Carbon vacancies in crystals that contain carbon: calculated outward shift of the neighbours, defect formation energy and maximum shift of a host atom

The table below lists the outward shift of the neighbours, defect formation energy and maximum shift of a host atom of 7 carbon vacancies in crystals that contain carbon, which I calculated with PET-OMat-S in UPET.

\begin{tabular}{lrrrrr}
\hline
crystal & crystal structure & defect & mean outward shift of neighbours (Å) & defect formation energy (eV) & max. shift of a host atom (Å) \\
\hline
Al3InC3 & P-6m2 & C vacancy (4-fold site), cell of 27 atoms & 0.134 & -1.0 & 0.257 \\
SiGe2C & Pmn2\_1 & C vacancy, cell of 31 atoms & -0.079 & 1.6 & 0.214 \\
HfTiCN & R3m & C vacancy (next to 6 Ti), cell of 31 atoms & 0.105 & 1.2 & 0.123 \\
Ti2CN & R-3m & C vacancy, cell of 27 atoms & 0.101 & 0.9 & 0.103 \\
TiC & P6\_3/mmc & C vacancy, cell of 31 atoms & 0.052 & 1.6 & 0.078 \\
Ti2Ta2C3 & R3m & C vacancy (site 2 of 3), cell of 27 atoms & 0.056 & 1.7 & 0.075 \\
Ti5Al2C3 & R-3m & C vacancy (site 1 of 2), cell of 39 atoms & 0.064 & 2.5 & 0.066 \\
\hline
\end{tabular}

The maximum shift of a host atom and the defect formation energy tended to move in opposite directions: where the maximum shift of a host atom was larger, the defect formation energy was mostly lower. This did not hold for the C vacancy in SiGe2C compared with the C vacancy in Ti2CN. With a larger maximum shift of a host atom of 0.214 Å against 0.103 Å, the C vacancy in SiGe2C still had a higher defect formation energy, 1.6 eV against 0.9 eV. In terms of defect formation energy, the C vacancy in Ti5Al2C3 was at the top with 2.5 eV and the C vacancy in Al3InC3 at the bottom with -1.0 eV.

The energies refer to neutral defects, with the pure elements as the source and sink of atoms.